Listed below are 10 crystals of space group P6_3/mmc with their mean nearest-neighbour distance and density, as obtained from HSE06 calculations in the unnamed code. Unlike the other columns, the mean atomic mass is determined by the composition alone and does not come from the calculations.

\begin{tabular}{lrrr}
\hline
crystal & mean atomic mass (u) & mean nearest-neighbour distance (Å) & density (g/cm³) \\
\hline
SrPdAs & 90 & 2.761 & 6.27 \\
MoAs & 85 & 2.529 & 8.99 \\
CdWN2 & 81 & 2.188 & 12.09 \\
LaZnSi & 77 & 2.718 & 5.70 \\
Zr2S & 72 & 2.640 & 5.90 \\
MoP & 63 & 2.433 & 7.47 \\
MoN & 55 & 2.138 & 9.35 \\
Nb2Al3Ni & 54 & 2.560 & 6.13 \\
GaInO3 & 47 & 1.987 & 6.73 \\
CaCuP & 45 & 2.577 & 4.01 \\
\hline
\end{tabular}

At the upper end of the range of mean nearest-neighbour distance lies SrPdAs with 2.761 Å. At the lower end lies GaInO3 with 1.987 Å. Crystals with a larger mean nearest-neighbour distance tend to have a lower density.

One deviation is found for SrPdAs and CaCuP. The mean nearest-neighbour distance is 2.761 Å for SrPdAs and 2.577 Å for CaCuP, while the density is 6.27 g/cm³ and 4.01 g/cm³, so the density of SrPdAs is higher despite its larger mean nearest-neighbour distance. For the series MoN 2.138 Å, MoP 2.433 Å, MoAs 2.529 Å, where only one element changes down its group, the mean nearest-neighbour distance is found to increase monotonically.